Band gap, ionisation energy and surface energy of selected films that contain oxygen

For 12 films that contain oxygen, the band gap, ionisation energy and surface energy given below were computed with VASP 6.6.1 at the PBEsol level.

| crystal | crystal structure | film | band gap (eV) | ionisation energy (eV) | surface energy (J/m²) |
|---|---|---|---|---|---|
| MgWO4(001) | P2/c | 4.9 Å | 4.422 | 7.78 | 0.979 |
| ZrTiO4(010) | Pc | 5.0 Å | 3.268 | 7.70 | 0.827 |
| TiO2(10-11) | P3_221 | 3.9 Å | 2.675 | 7.47 | 0.541 |
| SnO2(001) | Pa-3 | 5.1 Å | 1.152 | 7.36 | 1.484 |
| Al2O3(0001) | P3_121 | 11.0 Å | 3.515 | 7.03 | 1.498 |
| Al2Si2O7(001) | C2/c | 8.8 Å | 4.746 | 6.95 | 1.494 |
| SiGeO4(100) | Pmn2_1 | 7.0 Å | 1.038 | 6.95 | 2.513 |
| SrSb2O6(10-11) | P-31m | 3.5 Å | 1.909 | 6.50 | 0.922 |
| CoAs2O6(10-11) | P-31m | 12.1 Å | 0.289 | 6.12 | 0.907 |
| BaTa2O6(100) | Pbam | 12.2 Å | 2.657 | 5.87 | 0.814 |
| LaClO(100) | P4/nmm | 6.1 Å | 3.891 | 5.38 | 0.800 |
| Y2O3(11-20) | P-3m1 | 3.6 Å | 2.851 | 4.60 | 1.295 |

Among the crystals considered, Al2Si2O7(001) has the largest band gap (4.746 eV), while CoAs2O6(10-11) has the smallest (0.289 eV). Within this table, no clear relation between the band gap and the ionisation energy is apparent. The band gap of TiO2(10-11) (2.675 eV) is close to that of BaTa2O6(100) (2.657 eV), whereas their ionisation energy values, 7.47 eV and 5.87 eV, are distinctly different.